Here are 6 films that contain manganese. For each one we give the net spin moment per atom, ionisation energy and electron affinity, calculated with PBE in SIESTA. The geometry of each crystal was relaxed earlier, using PBEsol.

```
crystal           crystal structure   film  net moment per atom (μB)  ionisation energy (eV)  electron affinity (eV)
VMnSi2(100)                    P2_1  4.6 Å                      0.00                   4.399                   4.368
Mn3Cd2Te5(11-20)                R3m  9.0 Å                      1.50                   4.588                   4.437
MnZnTe2(11-20)                  R3m  4.3 Å                      1.25                   4.693                   3.951
CsKMnH6(110)                  F-43m  6.0 Å                      0.33                   4.889                   2.424
MnCdTe2(11-20)                 P3m1  4.5 Å                      1.25                   4.955                   3.996
MnSbS2Br(010)                  C2/m  3.8 Å                      1.00                   5.368                   4.224
```

Sort the crystals by the net spin moment per atom, and the electron affinity shows no clear pattern. Among the crystals that contain tellurium, 3 in all, the mean net spin moment per atom is 1.33 μB. Among the others it is 0.44 μB.